Below are 10 point defects in crystals that contain cobalt with their maximum atomic spin moment and outward shift of the neighbours. The values come from PBEsol calculations in the unnamed plane-wave code.

\begin{tabular}{lrrrr}
\hline
crystal & crystal structure & defect & max. spin moment of an atom (μB) & mean outward shift of neighbours (Å) \\
\hline
TaCo4Ir & F-43m & Co vacancy, cell of 23 atoms & 1.417 & -0.11 \\
MnFe6Co & Amm2 & Fe vacancy (site 1 of 4), cell of 31 atoms & 2.471 & -0.07 \\
CoCu2Ag & Pmm2 & Co-on-Cu antisite (site 1 of 2), cell of 32 atoms & 1.694 & -0.02 \\
FeCo8Ni3 & P-31m & Co-on-Ni antisite (site 2 of 2), cell of 36 atoms & 2.449 & 0.00 \\
FeCoB & Fmmm & Co-on-Fe antisite, cell of 36 atoms & 1.852 & 0.00 \\
CoSn2 & I4/mcm & Co vacancy, cell of 23 atoms & 0.142 & 0.00 \\
Co2NiPt & Pmmm & Ni-on-Co antisite, cell of 32 atoms & 1.801 & 0.01 \\
Al4CoNi3 & Im-3m & Ni-on-Al antisite, cell of 32 atoms & 0.650 & 0.01 \\
Co5Pd & Cm & Pd-on-Co antisite (site 2 of 5), cell of 36 atoms & 1.797 & 0.05 \\
Ba2CoO4 & Pnma & O vacancy (3-fold site), cell of 27 atoms & 2.695 & 0.26 \\
\hline
\end{tabular}

The outward shift of the neighbours ranges from -0.11 Å for the Co vacancy in TaCo4Ir to 0.26 Å for the O vacancy in Ba2CoO4. In this table the maximum atomic spin moment and the outward shift of the neighbours show no clear relation.